Table of elastic constant C33 and density: crystals of three elements

The table below lists the elastic constant C33 and density of 17 crystals of three elements, all calculated with GFN1-xTB in tblite 0.8.0.

```json
[
  {"crystal": "B2PN (P-4m2)", "C33 (GPa)": 457, "density (g/cm³)": 3.118},
  {"crystal": "Si4Ge7Sn (P3m1)", "C33 (GPa)": 136, "density (g/cm³)": 4.242},
  {"crystal": "B5P3N2 (R3m)", "C33 (GPa)": 533, "density (g/cm³)": 3.028},
  {"crystal": "Si4Ge7Sn3 (R3m)", "C33 (GPa)": 123, "density (g/cm³)": 4.614},
  {"crystal": "Al3Ga2As5 (R3m)", "C33 (GPa)": 113, "density (g/cm³)": 4.372},
  {"crystal": "AlGa5As6 (P3m1)", "C33 (GPa)": 86, "density (g/cm³)": 4.823},
  {"crystal": "Al3AsP2 (P-4m2)", "C33 (GPa)": 100, "density (g/cm³)": 2.810},
  {"crystal": "GaAl3As4 (P3m1)", "C33 (GPa)": 130, "density (g/cm³)": 4.205},
  {"crystal": "AlIn3P4 (P3m1)", "C33 (GPa)": 133, "density (g/cm³)": 4.085},
  {"crystal": "Al3AsP2 (I-4m2)", "C33 (GPa)": 99, "density (g/cm³)": 2.808},
  {"crystal": "NbSi3C4 (P3m1)", "C33 (GPa)": 335, "density (g/cm³)": 3.918},
  {"crystal": "GaAlAs2 (P3m1)", "C33 (GPa)": 124, "density (g/cm³)": 4.488},
  {"crystal": "Si2GeSn (P31m)", "C33 (GPa)": 140, "density (g/cm³)": 4.143},
  {"crystal": "ZnPb4Se5 (I4/mmm)", "C33 (GPa)": 124, "density (g/cm³)": 8.383},
  {"crystal": "Al3In4P7 (R3m)", "C33 (GPa)": 123, "density (g/cm³)": 3.712},
  {"crystal": "SiGe3Sn2 (P3m1)", "C33 (GPa)": 122, "density (g/cm³)": 5.075},
  {"crystal": "Si5PbC6 (P31m)", "C33 (GPa)": 423, "density (g/cm³)": 4.819}
]
```

For density, the extremes are ZnPb4Se5 at 8.383 g/cm³ and Al3AsP2 (I-4m2) at 2.808 g/cm³, the former being the highest and the latter the lowest in the set. Density and elastic constant C33 do not appear to be connected in any clear way across these crystals. AlGa5As6 and Si5PbC6 have almost the same density (4.823 g/cm³ and 4.819 g/cm³), yet their values of elastic constant C33 differ clearly: 86 GPa against 423 GPa. The 6 crystals that contain phosphorus have a mean density of 3.260 g/cm³, against 4.826 g/cm³ for the others.